### Table: volume per atom, density and formation energy of crystals that contain tin

I've put the volume per atom, density and formation energy of 9 crystals that contain tin into the table below. The figures come from PBE calculations run in VASP 6.6.1. The mean atomic masses come straight from the chemical formulae rather than from the calculations.

```
crystal            structure  mean atomic mass (u)  volume per atom (Å³)  density (g/cm³)  formation energy (eV/atom)
Ni3Pd3Sn2                 Pm                    92                 14.83           10.256                      −0.287
Ba3Sn2O7              I4/mmm                    63                 15.94            6.611                      −2.301
Ni3Ag3Sn2              P-4m2                    92                 15.97            9.583                       0.006
Si3SnC                  C2/m                    43                 17.32            4.122                       0.410
Sn2SeS3                 R-3m                    69                 25.28            4.516                      −0.368
BaLi2SnSe4             P-42c                    73                 28.78            4.225                      −1.026
SiGe3Sn4                  Cm                    90                 29.35            5.098                       0.089
Sn5Te3SeS               I4mm                   109                 30.79            5.865                      −0.308
KSnI3       cubic perovskite                   108                 49.22            3.634                      −0.948
```

On the whole, crystals with a larger volume per atom have a lower density, though not without exceptions. Sn5Te3SeS goes against this: its volume per atom is larger than that of Si3SnC (30.79 Å³ against 17.32 Å³), yet its density is higher (5.865 g/cm³ against 4.122 g/cm³). You might expect Sn5Te3SeS to be less dense than Si3SnC, given its larger volume per atom. It isn't, because its atoms are heavier on average (109 u against 43 u). With a volume per atom of 15.94 Å³, Ba3Sn2O7 is very close to Ni3Ag3Sn2 at 15.97 Å³. Their density is another matter, at 6.611 g/cm³ and 9.583 g/cm³ respectively. KSnI3 has the largest volume per atom in the table, at 49.22 Å³, and Ni3Pd3Sn2 the smallest, at 14.83 Å³. Bear in mind that PBE tends to overestimate volumes slightly, so the densities it gives are a touch low.